The 10 crystals of space group R-3m in the following table are characterised by their elastic constant C44 and maximum zone-centre phonon frequency without LO shift, each value being the result of a calculation with MACE-MPA-0 in MACE.

```
crystal     C44 (GPa)  max. phonon at Γ, no LO shift (cm⁻¹)
Ta3Sb2           8.66                                167.75
Zn4CdNiAu2       7.90                                174.61
Fe4Co3          22.59                                210.82
Mg2AsBr          9.14                                261.28
MoSn3S8         17.22                                299.40
Co3PtGeS2       59.00                                351.82
LiBiO2          16.26                                385.68
Ta2Al3Pt        96.50                                450.60
Cd3BiO8         17.66                                483.63
NbAlC2          57.46                                638.16
```

The elastic constant C44 broadly follows the maximum zone-centre phonon frequency without LO shift, so that crystals whose maximum zone-centre phonon frequency without LO shift is higher tend to have an elastic constant C44 that is higher too. The tendency does not hold everywhere. Compared with Fe4Co3, LiBiO2 has the higher maximum zone-centre phonon frequency without LO shift (385.68 cm⁻¹ against 210.82 cm⁻¹) but an elastic constant C44 that is lower, 16.26 GPa against 22.59 GPa.